# Crystals of space group Cm that contain nitrogen: band gaps

We calculated the band gaps of 9 crystals of space group Cm that contain nitrogen. The method was PBE, and the program was GPAW 26.7.0. Before these calculations, all structures had been relaxed with r2SCAN. Note one point about the mean atomic mass. It is taken from the formula, not calculated.

```
crystal     band gap (eV)  mean atomic mass (u)
ZrTa3Nb2N3          0.000                    96
TaW2N3              0.000                    98
TaNb2N3             0.000                    68
In3AsPN             0.000                    77
AlIn3N4             0.395                    53
AlGa3P2N2           0.411                    41
MgGe2SnN4           0.904                    43
Y3AlN4              1.807                    44
Ga3AlN4             2.518                    37
```

The band gap and the mean atomic mass tend to move in opposite ways. A larger band gap usually comes with a lower mean atomic mass. AlGa3P2N2 and Y3AlN4 are a counterexample. With 1.807 eV against 0.411 eV, Y3AlN4 has the larger band gap. But its mean atomic mass is higher: 44 u, against 41 u for AlGa3P2N2. Of the crystals here, 4 contain aluminium. For them the mean band gap is 1.283 eV, against 0.181 eV for the others.